Below are 12 crystals of two elements with their density of states near the Fermi level, density, formation energy and volume per atom. All values come from r2SCAN+rVV10 calculations run in VASP.

\begin{tabular}{lrrrrr}
\hline
crystal & structure & DOS within 0.2 eV of the Fermi level (states/eV per atom) & density (g/cm³) & formation energy (eV/atom) & volume per atom (Å³) \\
\hline
AgRe2 & Fmmm & 0.6 & 17.0 & 0.464 & 15.66 \\
AlW3 & P2/m & 0.6 & 15.6 & 0.043 & 15.38 \\
TaMo3 & Fm-3m & 0.5 & 12.1 & -0.121 & 16.08 \\
InPd3 & Cu3Au type & 0.8 & 11.3 & -0.475 & 15.88 \\
NiMo & P4/mmm & 1.1 & 10.0 & 0.059 & 12.88 \\
TcN & NiAs type & 0.6 & 9.7 & -0.090 & 9.56 \\
HgTe & NiAs type & 0.4 & 9.6 & 0.005 & 28.36 \\
LuS & rock salt & 0.4 & 9.0 & -2.165 & 19.18 \\
In4Te3 & R-3m & 0.5 & 6.6 & -0.345 & 30.14 \\
GeTe & NiAs type & 0.1 & 6.2 & 0.043 & 26.89 \\
Ti3Cu & Cu3Au type & 1.6 & 5.6 & 0.036 & 15.41 \\
LaC2 & I4/mmm & 0.3 & 5.3 & -0.391 & 16.93 \\
\hline
\end{tabular}

Of all entries, In4Te3 reaches the largest volume per atom with 30.14 Å³, while TcN stays at 9.56 Å³, the smallest value listed. Crystals with a higher density of states near the Fermi level mostly have a smaller volume per atom. In4Te3 and LaC2 break the pattern. In4Te3 has the higher density of states near the Fermi level, 0.5 states/eV per atom to 0.3 states/eV per atom, but its volume per atom is larger, 30.14 Å³ to 16.93 Å³. The 3 crystals that contain tellurium have a mean volume per atom of 28.46 Å³, the others one of 15.22 Å³.